**Results for crystals that contain niobium: elastic constant C13 and mean nearest-neighbour distance**

Below you find the elastic constant C13 and mean nearest-neighbour distance for 13 crystals that contain niobium. The numbers are calculated values. We used MACE-MPA-0 in MACE.

| crystal | C13 (GPa) | mean nearest-neighbour distance (Å) |
|---|---|---|
| Zr2HfNbO8 (I-42m) | 104 | 2.040 |
| HfNbS4 (P-4m2) | 64 | 2.535 |
| HfTi2Nb2N5 (R3m) | 227 | 2.180 |
| BaNb2SnO6 (P4/mmm) | 120 | 2.234 |
| ZrHf2NbO8 (P-42m) | 144 | 2.038 |
| HfNbV2N4 (P4/mmm) | 132 | 2.115 |
| ScNbO2 (R-3m) | 217 | 2.204 |
| NbSi2 (P6_222) | 155 | 2.595 |
| Ba2SrNb3O9 (P-3m1) | 122 | 2.230 |
| TaNbMo (P3m1) | 209 | 2.778 |
| Ta3Nb2VN6 (P3) | 171 | 2.036 |
| Ta3Nb3P4C2 (P-3m1) | 133 | 2.366 |
| NbAg (P4/mmm) | 111 | 2.793 |

The largest mean nearest-neighbour distance belongs to NbAg (2.793 Å). The smallest mean nearest-neighbour distance belongs to Ta3Nb2VN6 (2.036 Å). There is no clear link between the mean nearest-neighbour distance and the elastic constant C13 here. Compare Zr2HfNbO8 with Ta3Nb2VN6. The mean nearest-neighbour distance is almost equal (2.040 Å and 2.036 Å). The elastic constant C13 is not: 104 GPa for Zr2HfNbO8, 171 GPa for Ta3Nb2VN6.